Crystals that contain selenium and their calculated elastic constant C13 and minimum optical phonon frequency

For 11 crystals that contain selenium, the elastic constant C13 and minimum optical phonon frequency listed in the table are results of calculations carried out with CP2K at the PBE+D3(BJ) level.

```
crystal,structure,C13 (GPa),min. optical phonon at Γ (cm⁻¹)
BaBiSe2Br,I4mm,7.59,18
Cd2TeSe,R3m,32.21,27
Cd6SeS5,P-4m2,51.97,30
GaCu2BSe4,I-4,63.82,33
GaInSeS,P-6m2,12.47,36
Zn3TeSe2,P-3m1,49.15,38
In2SeS,R3m,15.41,41
LiAlSe2,R3m,20.55,56
Ga2TeSe,P-3m1,9.45,61
GaInSe2,R3m,12.78,70
GeSeS,P3m1,16.35,152
```

Within this table, the minimum optical phonon frequency and the elastic constant C13 show no clear relation to each other. A mean elastic constant C13 of 13.55 GPa is found for the 3 crystals that contain indium, whereas the others reach an average of 31.39 GPa. Calculations such as these say nothing about whether all of the crystals can be made, and some remain purely hypothetical.